### Crystals of space group Pm that contain germanium: density of states near the Fermi level and formation energy

This table holds calculated density of states near the Fermi level and formation energy for 9 crystals of space group Pm that contain germanium. The calculations used LDA and were run in VASP. Mean atomic mass comes from the chemical formula, not from the calculations.

| crystal | DOS within 0.2 eV of the Fermi level (states/eV per atom) | mean atomic mass (u) | formation energy (eV/atom) |
|---|---|---|---|
| Co2Pt2Si3Ge | 0.24 | 83.1 | -0.67 |
| Pd2Pt2Si3Ge | 0.25 | 95.0 | -0.65 |
| TiNbSiGe | 0.56 | 60.4 | -0.62 |
| Pd4Si3Ge | 0.28 | 72.8 | -0.60 |
| Ni4Si3Ge | 0.27 | 49.0 | -0.55 |
| TiTaSiGe | 0.53 | 82.4 | -0.54 |
| Co2NiPtGe4 | 0.32 | 82.8 | -0.40 |
| CoNiPd2Ge4 | 0.31 | 77.6 | -0.40 |
| TiNi2PdGe4 | 0.64 | 70.3 | -0.34 |

- Of all crystals listed, TiNi2PdGe4 has the highest density of states near the Fermi level (0.64 states/eV per atom) and Co2Pt2Si3Ge the lowest (0.24 states/eV per atom).
- In most cases, the crystal with the higher formation energy also has the higher density of states near the Fermi level.
- CoNiPd2Ge4 and TiNbSiGe go against this tendency. CoNiPd2Ge4 has the higher formation energy of the two (-0.40 eV/atom against -0.62 eV/atom). Yet its density of states near the Fermi level is lower: 0.31 states/eV per atom against 0.56 states/eV per atom.
- Compare Ni4Si3Ge (formation energy -0.55 eV/atom, density of states near the Fermi level 0.27 states/eV per atom) with TiTaSiGe (formation energy -0.54 eV/atom, density of states near the Fermi level 0.53 states/eV per atom). The formation energies are close, the densities of states near the Fermi level clearly differ.